## Calculated volume per atom and elastic constant C11 of crystals of three elements

Calculated values (MACE-MPA-0, MACE 0.3.16) of the volume per atom and elastic constant C11 are tabulated for 12 crystals of three elements. The mean atomic mass is not a calculated result. It follows from the formula.

```
crystal      structure  mean atomic mass (u)  volume per atom (Å³)  C11 (GPa)
Rb2AgI3          P-3m1                 109.9                42.404       13.0
EuZnTe2           R-3m                 118.1                29.801       41.3
HgPbTe2           R-3m                 165.7                31.999       43.9
HgPbS2            P3m1                 118.0                31.657       44.1
LiTbBi    half-Heusler                 125.0                24.497       86.3
TiAlCu            P3m1                  46.1                15.065      118.7
MnInNi2        Heusler                  71.8                14.027      142.3
CrBiO3             R32                  61.8                13.433      230.9
LuTaO4        I4_1/amd                  70.0                14.357      237.6
Zr5Al2C3          R-3m                  54.6                16.483      283.1
Hf4CN3           Pm-3m                  96.0                11.737      588.4
WMoN2               R3                  77.0                 9.934      713.0
```

WMoN2 has the highest elastic constant C11 (713.0 GPa) and Rb2AgI3 the lowest elastic constant C11 (13.0 GPa). As a rule, the elastic constant C11 falls as the volume per atom rises in this table. An exception is Zr5Al2C3: its volume per atom is larger than that of MnInNi2 (16.483 Å³ against 14.027 Å³), yet its elastic constant C11 is higher (283.1 GPa against 142.3 GPa).